All entries are calculated values: the work function and density of states near the Fermi level of 13 films that contain palladium, computed with LDA using Quantum ESPRESSO. All values refer to crystal structures that had been relaxed with PBEsol in an earlier step.

| crystal | crystal structure | film | work function (eV) | DOS within 0.2 eV of the Fermi level (states/eV per atom) |
|---|---|---|---|---|
| Sc2InNiPd(100) | – | 7 Å, Pd at the surface | 3.8 | 0.72 |
| CaPd2SbAs(100) | – | 9 Å, Sb at the surface | 4.5 | 0.51 |
| Li5Cd2Pd7(11-20) | – | 10 Å, Cd at the surface | 4.6 | 0.37 |
| Ni3PdSi4(001) | – | 11 Å, Pd at the surface | 4.7 | 0.32 |
| PdTe(11-20) | – | 10 Å, Pd at the surface | 4.9 | 0.59 |
| FeNiPd(010) | Imm2 | 5.3 Å | 4.9 | 1.24 |
| ZnAu2Pd3(11-20) | – | 8 Å, Zn at the surface | 5.0 | 0.56 |
| NiPdSi2(010) | Pmn2_1 | 16.1 Å | 5.0 | 0.39 |
| CuAu2Pd3(11-20) | – | 8 Å, Cu at the surface | 5.1 | 0.88 |
| PdRu2(0001) | – | 13 Å, Pd at the surface | 5.4 | 1.04 |
| Pd2Rh3(111) | – | 11 Å, Pd at the surface | 5.4 | 1.34 |
| AuPd(11-20) | – | 8 Å, Au at the surface | 5.5 | 0.94 |
| PdRh(0001) | – | 9 Å, Pd at the surface | 5.5 | 1.62 |

Among these crystals, PdRh(0001) has the highest density of states near the Fermi level (1.62 states/eV per atom) and Ni3PdSi4(001) the lowest density of states near the Fermi level (0.32 states/eV per atom). A larger work function is, for most entries, accompanied by a higher density of states near the Fermi level. The trend does not hold for NiPdSi2(010) and Sc2InNiPd(100). Although the work function of NiPdSi2(010), 5.0 eV, is larger than that of Sc2InNiPd(100), 3.8 eV, the density of states near the Fermi level of NiPdSi2(010) (0.39 states/eV per atom) is lower than that of Sc2InNiPd(100) (0.72 states/eV per atom).